**Computed electron affinity, minimum direct gap and surface energy of films that contain gallium**

PBE calculations in VASP supplied the electron affinity, minimum direct gap and surface energy of the 9 films that contain gallium in the following table.

| crystal | crystal structure | film | electron affinity (eV) | minimum direct gap (eV) | surface energy (J/m²) |
|---|---|---|---|---|---|
| Ga2InAs3(100) | I-4m2 | 4.2 Å | 3.9 | 1.146 | 0.40 |
| Ga4InSb5(11-20) | R3m | 6.7 Å | 4.4 | 0.535 | 0.43 |
| GaIn4As5(100) | Imm2 | 8.6 Å | 4.1 | 0.835 | 0.45 |
| Ga3InAs4(010) | Cm | 10.4 Å | 4.1 | 0.921 | 0.42 |
| Ga3SbAs2(11-20) | P3m1 | 8.4 Å | 3.9 | 0.923 | 0.46 |
| LiGaS2(110) | I-42d | 4.0 Å | 3.3 | 3.224 | 0.31 |
| GaInN2(11-20) | R3m | 6.8 Å | 4.5 | 1.010 | 1.24 |
| Ga3InP4(11-20) | P3m1 | 7.9 Å | 3.8 | 1.847 | 0.54 |
| Ga2SiTe(11-20) | P3m1 | 4.1 Å | 3.8 | 1.588 | 0.37 |

The largest minimum direct gap belongs to LiGaS2(110) (3.224 eV) and the smallest to Ga4InSb5(11-20) (0.535 eV). On the whole, the electron affinity is smaller where the minimum direct gap is larger. A departure from this is found for GaInN2(11-20) and GaIn4As5(100). Although the minimum direct gap of GaInN2(11-20) is larger (1.010 eV versus 0.835 eV), its electron affinity is larger (4.5 eV versus 4.1 eV). The 6 crystals that contain indium have a mean minimum direct gap of 1.049 eV, the remainder one of 1.912 eV.